For 6 crystals of space group C2 that contain selenium we compute the transverse speed of sound, Young's modulus and volume per atom with PET-OMat-S+D3(BJ) in UPET. The table gives the values.

```
crystal	transverse speed of sound (km/s)	Young's modulus (GPa)	volume per atom (Å³)
TeSe11	1.66	37	25.7
Mg2Cd2HgSe5	1.65	39	27.6
ZnIn4CdSe8	1.75	43	27.6
AlGa3Cd2Se8	2.00	52	25.5
Al3GaCd2Se8	2.09	53	25.4
ZnGa4CdSe8	2.10	58	24.7
```

The table shows a tendency for the Young's modulus to increase with the transverse speed of sound. A case that does not fit is the comparison of TeSe11 (transverse speed of sound 1.66 km/s, Young's modulus 37 GPa) with Mg2Cd2HgSe5 (transverse speed of sound 1.65 km/s, Young's modulus 39 GPa), where the higher transverse speed of sound is accompanied by a lower Young's modulus.